## Calculated elastic constant C44, Young's modulus and volume per atom of crystals of two elements

The table below covers 8 crystals of two elements. For each one it gives the elastic constant C44, Young's modulus and volume per atom as I computed them with PET-OMat-S in UPET.

```
crystal     structure  C44 (GPa)  Young's modulus (GPa)  volume per atom (Å³)
YRh         CsCl type       34.2                    115                  20.2
In2Ni    antifluorite       27.4                     80                  20.2
SnC          wurtzite       79.3                    217                  16.4
Li3Ga           Fm-3m       27.0                     39                  16.0
NbRu2     cubic Laves      102.8                    226                  15.7
WGe2           I4/mmm      120.1                    296                  15.4
Ti2C            Fd-3m      115.6                    169                  13.4
V3Cu2          I4/mmm       48.1                    155                  12.9
```

WGe2 has the highest Young's modulus in the table at 296 GPa, and Li3Ga has the lowest Young's modulus at 39 GPa. As a rough trend, the entries with a higher elastic constant C44 also have a higher Young's modulus. I'd point to Ti2C and SnC as one exception. The elastic constant C44 is 115.6 GPa for Ti2C and 79.3 GPa for SnC, while the Young's modulus is 169 GPa for Ti2C and 217 GPa for SnC, so the Young's modulus of Ti2C is lower despite its higher elastic constant C44.